The table lists the transverse speed of sound, bulk modulus and volume per atom of 17 elemental crystals, calculated with LDA in CP2K 2026.2.

| crystal | structure | transverse speed of sound (km/s) | bulk modulus (GPa) | volume per atom (Å³) |
|---|---|---|---|---|
| C | diamond | 12.3 | 463.4 | 5.5 |
| Si | diamond | 5.3 | 96.8 | 19.6 |
| Si | C2/m | 5.0 | 88.1 | 20.3 |
| Si | I4/mmm | 4.6 | 88.4 | 20.7 |
| Al | fcc | 3.6 | 83.9 | 15.6 |
| Ge | P6_3/mmc | 3.1 | 73.0 | 21.8 |
| Ge | I4/mmm | 2.7 | 66.5 | 23.1 |
| As | bcc | 2.2 | 98.0 | 17.9 |
| Sn | P6_3/mmc | 2.2 | 46.0 | 32.9 |
| Sn | diamond | 2.2 | 45.7 | 33.0 |
| Se | P3_221 | 2.1 | 39.0 | 23.1 |
| Ge | Pm-3m | 2.1 | 80.9 | 18.5 |
| Te | P3_221 | 2.0 | 39.9 | 32.1 |
| Te | P3_121 | 1.9 | 39.7 | 32.1 |
| Ag | hcp | 1.9 | 132.5 | 16.4 |
| Ag | P6_3/mmc | 1.9 | 133.5 | 16.3 |
| Sb | bcc | 1.7 | 69.2 | 26.0 |

The bulk modulus ranges from 39.0 GPa for Se to 463.4 GPa for C. The bulk modulus mostly falls as the volume per atom rises: a larger volume per atom tends to come with a lower bulk modulus. Compare Sn (P6_3/mmc) and Se: the volume per atom is 32.9 Å³ against 23.1 Å³, so larger for Sn (P6_3/mmc), but the bulk modulus of Sn (P6_3/mmc), 46.0 GPa, is higher than the 39.0 GPa of Se. Si (diamond) and Al likewise run against the trend, since the volume per atom of Si (diamond) is larger, 19.6 Å³ compared with 15.6 Å³, while its bulk modulus is higher, 96.8 GPa compared with 83.9 GPa.